## Crystals that contain magnesium compared by shear modulus, bulk modulus and density

Calculations with SevenNet-l3i5, run in SevenNet, supplied the shear modulus, bulk modulus and density of the 9 crystals that contain magnesium collected in the table below. The mean atomic mass listed in the table is not a result of the calculations. It follows directly from the chemical formula.

```json
[
  {"crystal": "Mg5Zn2O7", "structure": "I4/mmm", "shear modulus (GPa)": 88, "bulk modulus (GPa)": 151.11, "density (g/cm³)": 4.402, "mean atomic mass (u)": 26.0},
  {"crystal": "MgBiSbO6", "structure": "P4_2nm", "shear modulus (GPa)": 67, "bulk modulus (GPa)": 132.83, "density (g/cm³)": 6.638, "mean atomic mass (u)": 50.1},
  {"crystal": "MgZnGe4O10", "structure": "Amm2", "shear modulus (GPa)": 66, "bulk modulus (GPa)": 161.93, "density (g/cm³)": 5.038, "mean atomic mass (u)": 33.8},
  {"crystal": "MgZn2CdSn2O8", "structure": "C2/m", "shear modulus (GPa)": 43, "bulk modulus (GPa)": 135.20, "density (g/cm³)": 5.967, "mean atomic mass (u)": 45.2},
  {"crystal": "MgGaHC", "structure": "P4/mmm", "shear modulus (GPa)": 37, "bulk modulus (GPa)": 134.47, "density (g/cm³)": 4.176, "mean atomic mass (u)": 26.8},
  {"crystal": "Mg2SnPF3", "structure": "P4/mmm", "shear modulus (GPa)": 32, "bulk modulus (GPa)": 63.67, "density (g/cm³)": 3.392, "mean atomic mass (u)": 36.5},
  {"crystal": "LiMg2In2Ni3", "structure": "P-4m2", "shear modulus (GPa)": 23, "bulk modulus (GPa)": 88.15, "density (g/cm³)": 6.253, "mean atomic mass (u)": 57.7},
  {"crystal": "Mg2Cu2SeS3", "structure": "P3m1", "shear modulus (GPa)": 16, "bulk modulus (GPa)": 60.68, "density (g/cm³)": 3.446, "mean atomic mass (u)": 43.9},
  {"crystal": "Mg14AgSb", "structure": "P-6m2", "shear modulus (GPa)": 9, "bulk modulus (GPa)": 40.80, "density (g/cm³)": 2.643, "mean atomic mass (u)": 35.6}
]
```

Broadly speaking, a higher bulk modulus goes hand in hand with a higher shear modulus in this table. The trend does not always hold. MgZn2CdSn2O8 has a higher bulk modulus than MgBiSbO6 (135.20 GPa against 132.83 GPa), yet its shear modulus is lower: 43 GPa compared with 67 GPa. Among the 4 entries that contain oxygen, the mean bulk modulus is 145.27 GPa, while for the others it is 77.55 GPa.